Here are 16 point defects in crystals that contain oxygen. The columns show change in volume per atom and distance to the site's neighbours. These are calculated values. The method is r2SCAN, and the program is the unnamed code.

```
crystal    crystal structure                      defect  change in volume (%)  mean distance to neighbours (Å)
La3GaO                 Pm-3m   S-doped, cell of 35 atoms                   3.8                            2.697
BaZrO3                I4/mcm  Bi-doped, cell of 40 atoms                   1.4                            2.200
Ag2O3                   Fdd2  Pb-doped, cell of 30 atoms                   1.5                            2.175
SrRu2O6                P-31m  Cl-doped, cell of 27 atoms                   4.6                            2.436
HfO2                  P2_1/c  As-doped, cell of 24 atoms                   3.1                            2.556
Sr3Ti2O7              I4/mmm  Sc-doped, cell of 48 atoms                   1.5                            2.051
Mg2GeO4               spinel  Se-doped, cell of 56 atoms                   3.6                            2.179
LiTaO3                   R3c  Zn-doped, cell of 70 atoms                   0.6                            2.156
CaTiGeO5                C2/c  Cl-doped, cell of 32 atoms                   3.3                            2.173
Sc3InO                 Pm-3m   N-doped, cell of 35 atoms                   0.2                            2.198
Y2O3                   P-3m1                    11.1% As                  17.7                            2.769
CaWO4                 I4_1/a                      25% Bi                   1.1                            2.454
PbTiO3                  P4mm  Li-doped, cell of 30 atoms                   0.2                            2.162
Ba2ZrHfO6             P4/mmm  Nb-doped, cell of 40 atoms                  −0.6                            2.050
GaInO3              P6_3/mmc  Co-doped, cell of 40 atoms                   0.1                            1.947
VAg3O4                  C2/c   N-doped, cell of 32 atoms                  −0.8                            1.763
```

Among these crystals, Y2O3 with 11.1% As has the largest distance to the site's neighbours. N-doped VAg3O4 has the smallest one. Compare the distance to the site's neighbours with the change in volume per atom. Crystals with a larger distance to the site's neighbours mostly have a larger change in volume per atom too. This is a tendency, not a rule. N-doped Sc3InO and Sc-doped Sr3Ti2O7 break this trend. N-doped Sc3InO has the larger distance to the site's neighbours of the two, 2.198 Å against 2.051 Å. Yet its change in volume per atom is smaller: 0.2 % against 1.5 %.